**Crystals of three elements: volume per atom, density and density of states near the Fermi level**

Below are the volume per atom, density and density of states near the Fermi level of 10 crystals of three elements. They were calculated with rev-vdW-DF2. The program was CP2K.

```
crystal   structure  volume per atom (Å³)  density (g/cm³)  DOS within 0.2 eV of the Fermi level (states/eV per atom)
ReSeS         P-6m2                18.866              8.7                                                      0.934
TaTeS           R3m                23.378              8.1                                                      0.920
TiTaSi        P-62m                15.730              9.0                                                      0.894
TaSbSe4       P-6m2                24.769              6.9                                                      0.680
NbWTe4           Cm                26.902              8.1                                                      0.570
ZrSiN2       P4/mmm                11.437              5.3                                                      0.416
ZrTiN2       P4/mmm                10.893              6.4                                                      0.415
LiIn2Rh     Heusler                17.354              8.1                                                      0.396
TiSiC2         Pmm2                11.320              3.7                                                      0.395
Si5Ge2Sn       P3m1                22.811              3.7                                                      0.122
```

The table shows a tendency. The density of states near the Fermi level mostly grows with the density. LiIn2Rh and TaSbSe4 form an exception. LiIn2Rh has the higher density of the two, with 8.1 g/cm³ against 6.9 g/cm³. Its density of states near the Fermi level, however, is lower, with 0.396 states/eV per atom against 0.680 states/eV per atom. No crystal in the table has a density of states near the Fermi level above that of ReSeS, which is 0.934 states/eV per atom. None has a density of states near the Fermi level below that of Si5Ge2Sn, which is 0.122 states/eV per atom.